### Calculated band gap and formation energy across crystals of space group Pmn2_1 that contain sulfur

Here are 8 crystals of space group Pmn2_1 that contain sulfur with their band gap and formation energy. None of these numbers were measured. They come from r2SCAN+D3(BJ) calculations run in VASP.

```
crystal,band gap (eV),formation energy (eV/atom)
ReSnTe2S2,0.00,-0.164
NbReTe2S2,0.00,-0.584
ReMoTe2S2,0.00,-0.421
ReWTe2S2,0.00,-0.349
Mo2Se3S,0.93,-0.826
W2SeS3,1.09,-0.887
BiSbS2I2,1.88,-0.591
Bi2S2ICl,2.13,-0.735
```

Split the table in two. The 4 crystals that contain rhenium average 0.00 eV in band gap, the rest 1.51 eV. Crystals with a larger band gap mostly have a lower formation energy. The rule is not strict, though. The tendency does not hold for BiSbS2I2 and Mo2Se3S. With 1.88 eV against 0.93 eV, BiSbS2I2 has the larger band gap, but with -0.591 eV/atom against -0.826 eV/atom, its formation energy is higher.